Phosphorus-doped crystals compared by distance to the site's neighbours and change in volume per atom

This table holds distance to the site's neighbours and change in volume per atom for 13 phosphorus-doped crystals. The values come from PBEsol calculations in the unnamed plane-wave code.

```
crystal     crystal structure                     defect  mean distance to neighbours (Å)  change in volume (%)
Hf6O                    P-31c  P-doped, cell of 42 atoms                             2.45                   2.1
MgGeN2                 Pna2_1  P-doped, cell of 32 atoms                             2.31                   4.2
InAs              zinc blende  P-doped, cell of 32 atoms                             2.51                  -0.6
InAgSe2                 I-42d  P-doped, cell of 40 atoms                             2.44                  -0.9
Hf5TaCN5                 P3m1  P-doped, cell of 48 atoms                             2.40                   1.7
ZrHf2Ta3N6               P3m1  P-doped, cell of 48 atoms                             2.36                   2.2
GaCuW2O8                   P2  P-doped, cell of 24 atoms                             2.28                  20.0
LiTaO3                    R3c  P-doped, cell of 40 atoms                             2.42                   3.8
Al6C3N2                  R-3m  P-doped, cell of 44 atoms                             2.19                   2.7
Ge                   P6_3/mmc  P-doped, cell of 32 atoms                             2.44                  -0.1
Zn2CuAs2O8                P-1  P-doped, cell of 26 atoms                             1.56                  -2.0
Pd4S                  P-42_1c  P-doped, cell of 40 atoms                             2.37                  -0.1
Zn2TeSe                  P3m1  P-doped, cell of 36 atoms                             2.30                  -2.3
```

Change in volume per atom and distance to the site's neighbours show no clear relation in this table.